Table of Poisson's ratio, Debye temperature and mean nearest-neighbour distance for crystals of the CsCl type

We calculated Poisson's ratio, Debye temperature and mean nearest-neighbour distance for 10 crystals of the CsCl type. The method was PBE. The program was GPAW 26.7.0. The results are listed below.

```
crystal  Poisson's ratio  elastic Debye temperature (K)  mean nearest-neighbour distance (Å)
PtGe               0.469                          108.5                                 2.76
VRu                0.358                          408.0                                 2.60
NbW                0.346                          317.1                                 2.80
InI                0.344                          107.1                                 3.66
ScRu               0.331                          356.4                                 2.78
FeCo               0.295                          501.0                                 2.47
KCl                0.294                          225.6                                 3.31
LiHg               0.278                          169.0                                 2.89
SrHg               0.269                          149.0                                 3.49
CaHg               0.266                          182.3                                 3.30
```

A higher Debye temperature tends to go with a smaller mean nearest-neighbour distance. Compare KCl with PtGe. The Debye temperature of KCl, 225.6 K, is higher than the 108.5 K of PtGe. The mean nearest-neighbour distance of KCl, 3.31 Å, is larger than the 2.76 Å of PtGe. This goes against the tendency.